Crystals that contain magnesium: density, formation energy and volume per atom

The following table covers 14 crystals that contain magnesium and gives their density, formation energy and volume per atom as calculated with SevenNet-0 in SevenNet. The calculations do not produce the mean atomic mass. The formula determines it.

```
crystal               density (g/cm³)  formation energy (eV/atom)  volume per atom (Å³)  mean atomic mass (u)
MgGa2O4 (spinel)                4.997                     -2.1655                10.811                 32.54
Mg2ZnO3 (P-6m2)                 3.902                     -2.2587                11.489                 27.00
MgZnF4 (P-42_1m)                3.897                     -2.8952                11.767                 27.61
Mg2Cu2CO (R3m)                  4.774                     -0.0771                11.810                 33.95
MgTiO3 (C2/c)                   3.352                     -2.9441                11.905                 24.03
Sr2MgGe2O7 (P-42_1m)            4.123                     -2.4491                15.331                 38.07
MgCd5O6 (Cm)                    5.840                     -1.2924                16.170                 56.86
MgCd7O8 (P3m1)                  5.931                     -1.2184                16.436                 58.70
Mg2Au3 (P-3m1)                 10.363                     -0.4612                20.495                127.90
MgAu4Sn (F-43m)                12.532                     -0.1936                20.558                155.15
MgPd2Sn2 (P4/nmm)               7.391                     -0.3808                21.324                 94.91
MgNb2S6 (P4_2/mnm)              3.430                     -0.8347                21.647                 44.72
MgGeSe3 (R-3)                   4.788                     -0.5067                23.157                 66.77
MgSnPb3Te2Se3 (Cm)              6.950                     -0.5795                30.026                125.67
```

MgAu4Sn tops the table in density with 12.532 g/cm³. MgTiO3 sits at the bottom with 3.352 g/cm³. Crystals with a higher density mostly have a higher mean atomic mass as well. Compare MgGa2O4 and MgNb2S6. The density of MgGa2O4 is higher, 4.997 g/cm³ against 3.430 g/cm³, yet its mean atomic mass of 32.54 u is lower than the 44.72 u of MgNb2S6. The crystal MgNb2S6 is less dense than MgGa2O4 even though its atoms are heavier. They take up more room, 21.647 Å³ per atom against 10.811 Å³, and since density is mean atomic mass divided by volume per atom, the extra room accounts for the difference. The mean density is 8.958 g/cm³ over the 3 crystals that contain tin and 5.036 g/cm³ over the others.